# Change in volume per atom and maximum gap near the Fermi level for a set of point defects in crystals that contain indium

For 10 point defects in crystals that contain indium, change in volume per atom and maximum gap near the Fermi level were calculated with PBEsol using VASP. The results are given below.

```
crystal     crystal structure                      defect  change in volume (%)  max. gap near the Fermi level (eV)
Sc3InN4                  Cmmm                     12.5% C                   1.3                                 0.3
ScAlIn2N4                  Pm                       25% O                   1.7                                 0.4
ScInN2                   P3m1  Sn-doped, cell of 36 atoms                   2.3                                 0.6
Al3Ga2InN6               P3m1   S-doped, cell of 36 atoms                   4.4                                 0.7
ScAl2InN4                 R3m  Ge-doped, cell of 32 atoms                  -1.4                                 0.8
GaInO3               P6_3/mmc                     16.7% F                   6.4                                 0.8
AlInP2                  P-4m2  Si-doped, cell of 32 atoms                  -0.7                                 1.0
Al2InAs3                 C222   P-doped, cell of 24 atoms                  -0.9                                 1.1
Al2GaInN4                  Pm  Ge-doped, cell of 32 atoms                   0.7                                 1.5
ScInO3                    R-3                    16.7% Cl                  18.6                                 1.9
```

- ScInO3 with 16.7% Cl has the largest maximum gap near the Fermi level, at 1.9 eV. Sc3InN4 with 12.5% C has the smallest, at 0.3 eV.
- Change in volume per atom and maximum gap near the Fermi level show no consistent connection in these data.
- The mean maximum gap near the Fermi level is 0.7 eV among the 6 crystals that contain nitrogen and 1.2 eV among the rest.